Calculated mean nearest-neighbour distance and surface energy of films with (101) faces

For 6 films with (101) faces, the mean nearest-neighbour distance and surface energy were calculated in LAMMPS at the rigid-ion Morse level and are listed below.

```
crystal,crystal structure,film,mean nearest-neighbour distance (Å),surface energy (J/m²)
Ba3Sc2O6(101),I4/mmm,4.0 Å,2.23,0.900
Sr3Al2O6(101),I4/mmm,11.0 Å,2.02,0.997
SnO2(101),rutile,8.0 Å,2.00,2.022
GeO2(101),rutile,9.6 Å,1.83,2.135
ZrGeO4(101),I4_1/a,8.8 Å,1.80,2.178
ZrSiO4(101),I4_1/a,12.9 Å,1.71,2.330
```

Surface energy and mean nearest-neighbour distance rank the crystals in fully reversed order, with no exceptions. Surface energy ranges from 0.900 J/m² for Ba3Sc2O6(101) up to 2.330 J/m² for ZrSiO4(101).